This table gives the electron affinity and ionisation energy of 13 films that contain germanium. The values are results of calculations with PBEsol in VASP.

```
crystal	crystal structure	film	electron affinity (eV)	ionisation energy (eV)
Ca4SiGe(101)	P4/mmm	12.3 Å	2.23	2.866
Si3Ge2Sn(100)	Imm2	8.0 Å, H-capped	3.59	4.399
SiGe(110)	zinc blende	15.7 Å, H-capped	3.62	4.388
Ge3Sn(11-20)	R3m	6.3 Å, H-capped	3.63	4.599
Ti2NiPtGe2(11-20)	R3m	8.1 Å	4.15	4.227
Ge3Sn2Te3Se2(010)	Cm	6.3 Å	4.29	4.492
Si5Ge2C3(100)	C2	7.6 Å	4.34	4.396
Si3Ge2C3(110)	Fmm2	9.5 Å	4.71	4.768
Co2GeSeS2(001)	P2_1	16.6 Å	4.94	5.071
CdGeN2(11-20)	P3m1	8.2 Å	4.96	5.065
GeO2(001)	Pbcn	9.6 Å	5.25	7.577
Ge4Br(0001)	–	13 Å, H-capped, Br at the surface	5.29	5.352
Ge4Cl(0001)	–	13 Å, H-capped, Cl at the surface	5.70	5.786
```

- A trend is visible. Crystals with a higher ionisation energy mostly show a larger electron affinity.
- Si3Ge2Sn(100) is an exception. Its ionisation energy is higher than that of Ti2NiPtGe2(11-20) (4.399 eV against 4.227 eV). Yet its electron affinity, 3.59 eV, is smaller than that of Ti2NiPtGe2(11-20), 4.15 eV.
- Ge3Sn(11-20) is a further exception. Its ionisation energy is higher than that of Si5Ge2C3(100), 4.599 eV against 4.396 eV. Yet its electron affinity is smaller, 3.63 eV against 4.34 eV.
- The mean ionisation energy is 4.163 eV among the 5 crystals that contain silicon. It is 5.271 eV among all other entries.
- The ionisation energy reaches its maximum for GeO2(001) and its minimum for Ca4SiGe(101). The two values are 7.577 eV and 2.866 eV.